### Computed values of defect formation energy and outward shift of the neighbours for phosphorus vacancies

The table lists the defect formation energy and outward shift of the neighbours of 21 phosphorus vacancies, as calculated with MACE-MPA-0+D3(BJ) in MACE 0.3.16.

<table>
<tr><th>crystal</th><th>crystal structure</th><th>defect</th><th>defect formation energy (eV)</th><th>mean outward shift of neighbours (Å)</th></tr>
<tr><td>ZnCdP2S6</td><td>C2</td><td>P vacancy, cell of 29 atoms</td><td>2.044</td><td>-0.508</td></tr>
<tr><td>In4As3P</td><td>P-43m</td><td>P vacancy, cell of 31 atoms</td><td>1.627</td><td>-0.496</td></tr>
<tr><td>GaInP2</td><td>P3m1</td><td>P vacancy (site 6 of 6), cell of 35 atoms</td><td>1.333</td><td>-0.480</td></tr>
<tr><td>GaIn3P4</td><td>Cm</td><td>P vacancy (site 2 of 4), cell of 31 atoms</td><td>1.535</td><td>-0.457</td></tr>
<tr><td>AlInSbP</td><td>R3m</td><td>P vacancy, cell of 27 atoms</td><td>1.968</td><td>-0.448</td></tr>
<tr><td>Al2Ga4AsP5</td><td>Pmm2</td><td>P vacancy (site 1 of 5), cell of 47 atoms</td><td>2.714</td><td>-0.430</td></tr>
<tr><td>InP</td><td>wurtzite</td><td>P vacancy, cell of 35 atoms</td><td>1.796</td><td>-0.427</td></tr>
<tr><td>Ga4InP5</td><td>Imm2</td><td>P vacancy (next to 2 Ga and 2 In), cell of 29 atoms</td><td>1.667</td><td>-0.406</td></tr>
<tr><td>AlInP2</td><td>R3m</td><td>P vacancy (next to 1 Al and 3 In), cell of 27 atoms</td><td>1.772</td><td>-0.380</td></tr>
<tr><td>GaAlP2</td><td>P3m1</td><td>P vacancy (site 6 of 6), cell of 35 atoms</td><td>2.862</td><td>-0.374</td></tr>
<tr><td>Al4GaP5</td><td>R3m</td><td>P vacancy (site 2 of 5), cell of 29 atoms</td><td>2.976</td><td>-0.363</td></tr>
<tr><td>AlPS4</td><td>P222</td><td>P vacancy (site 2 of 2), cell of 23 atoms</td><td>3.709</td><td>-0.354</td></tr>
<tr><td>Al2InP3</td><td>P3m1</td><td>P vacancy (next to 3 Al and 1 In), −2.4% biaxial strain in the (0001) plane, cell of 23 atoms</td><td>2.629</td><td>-0.323</td></tr>
<tr><td>GaIn3As3P</td><td>R3m</td><td>P vacancy, cell of 31 atoms</td><td>1.812</td><td>-0.315</td></tr>
<tr><td>Al3BAs2P2</td><td>P3m1</td><td>P vacancy (next to 4 Al), cell of 31 atoms</td><td>3.319</td><td>-0.280</td></tr>
<tr><td>Al3As2P</td><td>P3m1</td><td>P vacancy, cell of 23 atoms</td><td>3.569</td><td>-0.278</td></tr>
<tr><td>Al2PN</td><td>R3m</td><td>P vacancy, cell of 51 atoms</td><td>1.682</td><td>-0.236</td></tr>
<tr><td>MgSnP2</td><td>I-42d</td><td>P vacancy, cell of 31 atoms</td><td>1.380</td><td>-0.177</td></tr>
<tr><td>AlB3P2N2</td><td>Cm</td><td>P vacancy (3-fold site), cell of 31 atoms</td><td>0.887</td><td>-0.065</td></tr>
<tr><td>BPO4</td><td>I-4</td><td>P vacancy, cell of 47 atoms</td><td>15.264</td><td>-0.054</td></tr>
<tr><td>B4PN3</td><td>P-43m</td><td>P vacancy, cell of 63 atoms</td><td>0.682</td><td>0.184</td></tr>
</table>

The outward shift of the neighbours ranges from -0.508 Å for the P vacancy in ZnCdP2S6 to 0.184 Å for the P vacancy in B4PN3. The defect formation energy and the outward shift of the neighbours show no clear relation in this table. Among the crystals listed, 4 contain boron. Their mean outward shift of the neighbours is -0.054 Å, compared with -0.380 Å for the rest. All defects considered are neutral. Their energies are given for atoms exchanged with the pure elements.